Minimum direct gaps of crystals that contain cadmium

The table lists the minimum direct gaps of 10 crystals that contain cadmium, calculated with HSE06 in the unnamed plane-wave code. The calculations start from structures already relaxed with PBE. The mean atomic mass does not come from the calculations. It follows from the formula.

| crystal | structure | minimum direct gap (eV) | mean atomic mass (u) |
|---|---|---|---|
| RbKCd2O3 | R-3m | 0.82 | 56.8 |
| Cd2P2O7 | C2/m | 5.22 | 36.3 |
| MgZn4CdO6 | Cm | 2.38 | 41.2 |
| CdHgS2 | R3m | 1.03 | 94.3 |
| Cd2As2O7 | C2/m | 3.80 | 44.2 |
| Cd2Sb2O7 | C2/m | 3.03 | 52.8 |
| MgCd3O4 | Cm | 1.67 | 53.2 |
| Tl2Cd2I3Cl3 | P-4m2 | 2.38 | 112.1 |
| V2Cd2O7 | C2/m | 4.18 | 39.9 |
| ZnCdP4 | F222 | 2.40 | 50.3 |

The minimum direct gap and the mean atomic mass largely move in opposite directions. Compare Cd2Sb2O7 with MgZn4CdO6: Cd2Sb2O7 has the larger minimum direct gap (3.03 eV versus 2.38 eV) but the higher mean atomic mass (52.8 u versus 41.2 u). The series Cd2P2O7 5.22 eV, Cd2As2O7 3.80 eV, Cd2Sb2O7 3.03 eV replaces one element by the next heavier member of its group, and the minimum direct gap decreases each time. Such calculations leave open whether all these crystals can be made, and several of them exist only as calculated structures.